Crystals that contain indium: effective electron mass and band gap

This table gives calculated effective electron mass and band gap for 11 crystals that contain indium. The method is PBEsol+D3, and the calculations were done in SIESTA 5.4.2. The structures come from an earlier relaxation with PBEsol. No calculation lies behind the mean atomic mass. It follows directly from the formula.

| crystal | electron mass (mₑ) | mean atomic mass (u) | band gap (eV) |
|---|---|---|---|
| InB3N4 (P-43m) | 0.866 | 25 | 3.4 |
| Al3In3As2P4 (Cm) | 0.298 | 58 | 1.4 |
| AlInO3 (R3c) | 0.281 | 38 | 2.4 |
| LuGa2InO6 (R3) | 0.253 | 53 | 2.4 |
| AlGa2InO6 (P-3m1) | 0.238 | 38 | 2.1 |
| Ga5InP6 (R3) | 0.163 | 54 | 1.2 |
| Ga5InN6 (R3) | 0.138 | 46 | 1.4 |
| In2CdSe4 (I-4) | 0.104 | 94 | 0.9 |
| AlIn2N3 (I-4m2) | 0.095 | 50 | 0.6 |
| Al3In3As4P2 (Cm) | 0.079 | 66 | 1.0 |
| Al3In2SbAs4 (R3m) | 0.054 | 73 | 0.4 |

The effective electron mass ranges from 0.054 mₑ for Al3In2SbAs4 to 0.866 mₑ for InB3N4. In most pairs of crystals, the one with the larger band gap also has the larger effective electron mass. Compare LuGa2InO6 with Al3In3As2P4. With 2.4 eV against 1.4 eV, LuGa2InO6 has the larger band gap. Its effective electron mass, however, is smaller, at 0.253 mₑ against 0.298 mₑ.

With PBEsol+D3, calculated band gaps tend to come out smaller than measured values.